The density, formation energy and volume per atom shown below were not measured but calculated, with PBEsol in GPAW 26.7.0, for 11 crystals of space group Pm-3m that contain selenium. The values of mean atomic mass are not outcomes of the calculations but follow from the formula of each crystal.

```
crystal,density (g/cm³),mean atomic mass (u),formation energy (eV/atom),volume per atom (Å³)
YBi3Se4,7.9,129.0,-0.5123,27.15
Ba4Te3Se,5.2,126.4,-1.8111,40.50
ZnPb3Se4,8.0,125.4,-0.3952,26.14
Sn3PbSe4,6.9,109.9,-0.4541,26.64
Sr4Te3Se,4.9,101.5,-1.7861,34.67
Te3Se5,6.5,97.2,0.0620,25.01
Zn3PbSe4,7.1,89.9,-0.3244,20.95
Cd4SeS3,6.4,78.1,-0.5221,20.26
Ca4Te3Se,4.3,77.8,-1.7123,29.85
Ge4Se3S,5.6,69.9,-0.2523,20.86
Mg3ZnSe4,4.8,56.8,-1.0387,19.77
```

Of all the crystals listed, Ba4Te3Se has the largest volume per atom (40.50 Å³) and Mg3ZnSe4 the smallest (19.77 Å³). As a rule of thumb for this table, a larger volume per atom mostly comes with a higher mean atomic mass, even if not every pair of crystals follows it. Not every pair follows the trend, however. Ca4Te3Se has a larger volume per atom than ZnPb3Se4, with 29.85 Å³ compared with 26.14 Å³, but its mean atomic mass of 77.8 u is lower than the 125.4 u of ZnPb3Se4. A clean comparison is possible when only one element changes, moving down a group of the periodic table. In the series Ca4Te3Se 29.85 Å³, Sr4Te3Se 34.67 Å³, Ba4Te3Se 40.50 Å³, the volume per atom rises at every step. Among the crystals listed, 4 contain tellurium. Their volume per atom averages 32.51 Å³, compared with 23.11 Å³ for the others.